# Computed values of density of states near the Fermi level and Fermi velocity for crystals that contain molybdenum

Listed in the table are the density of states near the Fermi level and Fermi velocity of 9 crystals that contain molybdenum, computed with r2SCAN using the GPAW code. Before these calculations, the structures had been relaxed with another method, LDA. The column with the mean atomic mass follows from the formula alone, not from the calculations.

```
crystal                DOS within 0.2 eV of the Fermi level (states/eV per atom)  mean Fermi velocity (×10⁵ m/s)  mean atomic mass (u)
AgMo (WC type)                                                             0.690                             6.3                 101.9
NiMoSi (half-Heusler)                                                      0.480                             2.0                  60.9
TiMo (CsCl type)                                                           1.570                             4.6                  71.9
TiMo (Cmmm)                                                                1.023                             5.1                  71.9
TiMo (Cmme)                                                                1.257                             3.2                  71.9
IrMo (WC type)                                                             0.735                             6.1                 144.1
TiAlMo2 (Heusler)                                                          1.394                             3.2                  66.7
Ta3Mo (P4/mmm)                                                             1.038                             5.8                 159.7
TiMo (R-3m)                                                                1.068                             4.5                  71.9
```

The Fermi velocity is highest for AgMo (6.3 ×10⁵ m/s) and lowest for NiMoSi (2.0 ×10⁵ m/s). The mean atomic mass follows the Fermi velocity fairly well here. In most pairs of crystals, the one with the higher Fermi velocity also has the higher mean atomic mass. AgMo and Ta3Mo are an example that does not fit. Although the Fermi velocity of AgMo is higher (6.3 ×10⁵ m/s, versus 5.8 ×10⁵ m/s for Ta3Mo), its mean atomic mass is lower (101.9 u, versus 159.7 u).